### Computed formation energy, volume per atom and density of selected crystals that contain aluminium

This table reports calculated formation energy, volume per atom and density for 9 crystals that contain aluminium. The calculations used r2SCAN in the unnamed plane-wave code.

| crystal | formation energy (eV/atom) | volume per atom (Å³) | density (g/cm³) |
|---|---|---|---|
| AlBP2 (P-4m2) | -0.34 | 15.89 | 2.61 |
| AlBP2 (C2/m) | -0.27 | 15.72 | 2.63 |
| Al3Co (P6_3/mmc) | -0.38 | 13.75 | 4.22 |
| Al2In3Sb5 (R3m) | -0.24 | 32.83 | 5.09 |
| AlInCdO4 (R3m) | -2.12 | 12.22 | 6.18 |
| LaAl2SbO6 (P4/mmm) | -2.80 | 10.61 | 6.43 |
| Ti2Al2Cu2PtRh (P-4m2) | -0.73 | 14.05 | 8.49 |
| Al2AuPt (P2_1/c) | -0.74 | 16.38 | 11.30 |
| AlCuPt2 (I-4m2) | -0.58 | 14.01 | 14.24 |

The formation energy of Al2In3Sb5, -0.24 eV/atom, is the highest formation energy in the set. At the other end lies LaAl2SbO6, with -2.80 eV/atom. In most cases, the volume per atom is larger where the formation energy is higher. Comparing Al3Co with Al2AuPt gives a counterexample. The formation energy of Al3Co (-0.38 eV/atom) exceeds that of Al2AuPt (-0.74 eV/atom), while the volume per atom of Al3Co (13.75 Å³) is smaller than that of Al2AuPt (16.38 Å³).